# Electron affinity, surface energy and ionisation energy of films that contain oxygen

The table lists the electron affinity, surface energy and ionisation energy of 14 films that contain oxygen. All values were calculated with PBEsol in GPAW.

```
crystal	crystal structure	film	electron affinity (eV)	surface energy (J/m²)	ionisation energy (eV)
AlCoO3(0001)	R-3	8.6 Å	5.5	1.56	6.69
TaVO5(010)	P2_1/m	9.3 Å	5.3	0.73	6.38
TiO2(100)	rutile	9.2 Å	5.3	0.83	7.71
SiGeO4(100)	Cmmm	9.1 Å	5.2	1.38	7.81
TaCrO4(110)	I4_1md	9.3 Å	5.2	1.33	5.99
ZnCdO2(11-20)	P3m1	10.1 Å	5.2	0.74	5.80
Ge2N2O(010)	Cc	10.8 Å	4.7	1.49	6.66
HfMoO5(100)	Pmn2_1	3.8 Å	4.5	0.48	6.77
Cu2O(111)	Pn-3m	4.9 Å	4.5	0.89	5.24
AlInCu2O4(010)	C2/m	7.6 Å	4.4	0.98	4.64
MnWO4(001)	P2/c	5.0 Å	4.2	0.81	5.73
Sb2O3(001)	Pccn	10.8 Å	3.5	0.79	5.38
Sc2TiSiO7(010)	Cm	13.0 Å	2.5	1.28	6.29
YTaO4(001)	P2_1	10.6 Å	1.0	1.85	3.59
```

AlCoO3(0001) has the largest electron affinity, at 5.5 eV, and YTaO4(001) the smallest, at 1.0 eV. In general, a larger electron affinity goes with a higher ionisation energy, with some exceptions. An exception is Cu2O(111). Its electron affinity is larger than that of Sc2TiSiO7(010) (4.5 eV against 2.5 eV), but its ionisation energy is lower: 5.24 eV against 6.29 eV. TiO2(100) and TaCrO4(110) are close in electron affinity (5.3 eV, 5.2 eV) but not in ionisation energy (7.71 eV, 5.99 eV).